### Screening results: volume per atom and density for crystals that contain oxygen

This table brings together the volume per atom and density of 11 crystals that contain oxygen. The numbers come from calculations with PBEsol in VASP. Mean atomic masses are included for reference. They come from the formulas, not from the calculations.

```
crystal	structure	volume per atom (Å³)	mean atomic mass (u)	density (g/cm³)
HfO2	Pnma	9.65	70.16	12.1
PbO	rock salt	17.35	111.60	10.7
SnO2	fluorite	10.98	50.24	7.6
Sn3O	P6_322	21.07	93.03	7.3
KTaO3	Cm	12.72	53.61	7.0
SnO	Cmce	16.99	67.35	6.6
Li3TaO4	I4/mmm	8.84	33.22	6.2
SnO	Pmn2_1	18.12	67.35	6.2
TiO	NiAs type	9.41	31.93	5.6
Al2O3	R-3c	8.56	20.39	4.0
H8C2O	P1	8.87	4.37	0.8
```

Among these crystals, Sn3O has the largest volume per atom, at 21.07 Å³, while Al2O3 has the smallest volume per atom, at 8.56 Å³. There is a general tendency for a larger volume per atom to come with a higher mean atomic mass, with some exceptions. Not every crystal fits, though. HfO2 has a mean atomic mass of 70.16 u against 53.61 u for KTaO3, but its volume per atom, at 9.65 Å³, is smaller than the 12.72 Å³ of KTaO3. The mean volume per atom is 16.79 Å³ among the 4 crystals that contain tin and 10.77 Å³ among the rest.